Computed band gap, ionisation energy and electron affinity, films with (10-10) faces

For 16 films with (10-10) faces, the table gives the band gap, ionisation energy and electron affinity as calculated with HSE06@PBE in GPAW. The crystal structures used here are relaxed beforehand with PBEsol.

```
crystal	crystal structure	film	band gap (eV)	ionisation energy (eV)	electron affinity (eV)
BaSr2O3(10-10)	P-3m1	6.4 Å	1.5	2.6	1.1
SiGe3(10-10)	P6_3mc	6.9 Å, H-capped	1.7	4.9	3.2
GeC(10-10)	wurtzite	14.0 Å, H-capped	3.4	4.9	1.4
MgTe(10-10)	wurtzite	7.9 Å	3.3	6.4	3.1
AgCl(10-10)	wurtzite	7.3 Å	2.8	7.2	4.4
Zn2CdSe3(10-10)	P6_3mc	7.1 Å	2.4	6.2	3.8
LiGaS2(10-10)	P-3m1	9.2 Å	2.4	6.8	4.4
GaInO3(10-10)	P6_3/mmc	11.5 Å	2.6	7.2	4.7
ZnS(10-10)	P6_3mc	10.9 Å	2.1	5.9	3.7
ZnO(10-10)	wurtzite	5.6 Å	3.0	7.4	4.4
Si(10-10)	P6_3/mmc	9.9 Å, H-capped	1.4	4.9	3.5
Li3N(10-10)	P6/mmm	15.6 Å	1.9	3.6	1.7
SiGe(10-10)	wurtzite	10.1 Å, H-capped	1.5	4.8	3.3
ZnTe(10-10)	P6_3mc	7.4 Å	2.3	5.6	3.3
Li2HfF6(10-10)	P-31m	4.3 Å	9.4	10.5	1.0
AlSb(10-10)	wurtzite	7.5 Å	1.6	5.2	3.6
```

Of all crystals in the table, Li2HfF6(10-10) has the largest band gap (9.4 eV) and Si(10-10) the smallest (1.4 eV). The table shows a tendency for band gap and ionisation energy to rise together. The tendency does not hold for GeC(10-10) and LiGaS2(10-10). With 3.4 eV against 2.4 eV, GeC(10-10) has the larger band gap, yet its ionisation energy (4.9 eV) is lower than that of LiGaS2(10-10) (6.8 eV).